The chgnet package was used with CHGNet 0.3.0 to calculate the elastic constant C44, lattice parameter a and elastic constant C11 of the 15 crystals of the Cu3Au type tabulated below.

| crystal | C44 (GPa) | a (Å) | C11 (GPa) |
|---|---|---|---|
| Au3Pd | 21.7 | 4.11 | 155.00 |
| MgPd3 | 39.8 | 3.97 | 139.48 |
| MgZr3 | 20.6 | 4.49 | 77.86 |
| MnPt3 | 31.3 | 3.94 | 169.18 |
| TmMg3 | 21.0 | 4.63 | 45.83 |
| LuMg3 | 23.0 | 4.62 | 55.54 |
| YIn3 | 5.8 | 4.65 | 53.79 |
| MgAg3 | 20.4 | 4.17 | 67.39 |
| Fe3Ge | 52.7 | 3.60 | 110.11 |
| LaPb3 | 15.2 | 4.98 | 53.48 |
| LaPd3 | 18.9 | 4.23 | 122.27 |
| InPt3 | 30.1 | 4.05 | 197.97 |
| GaFe3 | 37.1 | 3.63 | 87.36 |
| Ni3Ge | 47.0 | 3.57 | 210.42 |
| Pt3Pb | 27.6 | 4.13 | 199.87 |

The values of elastic constant C44 span from 5.8 GPa (YIn3) up to 52.7 GPa (Fe3Ge). On the whole, elastic constant C44 and lattice parameter a move in opposite directions: where the elastic constant C44 is higher, the lattice parameter a tends to be smaller. TmMg3 and LaPd3 go against this tendency. The elastic constant C44 of TmMg3 is higher (21.0 GPa compared with 18.9 GPa), but its lattice parameter a, at 4.63 Å, is larger than the 4.23 Å of LaPd3.